### Point defects in crystals that contain antimony: maximum gap near the Fermi level and outward shift of the neighbours

The table lists 14 point defects in crystals that contain antimony with their maximum gap near the Fermi level and outward shift of the neighbours. All values come from PBE calculations run in VASP 6.6.1.

```
crystal        crystal structure                                                                 defect  max. gap near the Fermi level (eV)  mean outward shift of neighbours (Å)
Sb2Te3                         –               Sb-on-Te antisite (3-fold site), sheet, cell of 35 atoms                               0.610                                -0.146
VSbC2                        R3m                                     Sb-on-V antisite, cell of 28 atoms                               0.814                                 0.182
InBi2SbTe6                     –     Sb-on-Te antisite (next to 2 Bi and 1 Sb), sheet, cell of 20 atoms                               0.646                                -0.201
B2SbP                       P3m1                                     P-on-Sb antisite, cell of 36 atoms                               0.497                                -0.209
Bi2Sb2Te2SeS3                  –                       S vacancy (site 1 of 3), sheet, cell of 19 atoms                               0.510                                -0.052
Al3GaSb4                      Cm                             Sb vacancy (site 3 of 4), cell of 31 atoms                               0.214                                -0.306
Al3In3SbAs5                   Cm                   As vacancy (next to 2 Al and 2 In), cell of 35 atoms                               0.440                                -0.153
In2SbAs                    P-4m2                                           As vacancy, cell of 31 atoms                               0.233                                 0.052
Al3InSb4                   P-43m                                    Al-on-In antisite, cell of 32 atoms                               0.809                                -0.125
BiSbTe3                        –                                    Bi vacancy, sheet, cell of 19 atoms                               0.772                                 0.068
AlSb                      Cmc2_1  Al vacancy, −1% biaxial strain in the (10-10) plane, cell of 31 atoms                               0.660                                -0.310
Al4Sb3As                   P-43m                                    Sb-on-Al antisite, cell of 32 atoms                               0.260                                 0.264
Al2SbAs                    P-4m2                                           Sb vacancy, cell of 31 atoms                               0.469                                -0.452
Li3SbTe4                   P-43m                                    Te-on-Sb antisite, cell of 32 atoms                               0.534                                 0.073
```

In the table, the Sb-on-Al antisite in Al4Sb3As has the largest outward shift of the neighbours. That value is 0.264 Å. At the other end sits the Sb vacancy in Al2SbAs, with -0.452 Å. Put the outward shift of the neighbours next to the maximum gap near the Fermi level. No clear pattern shows up in this set.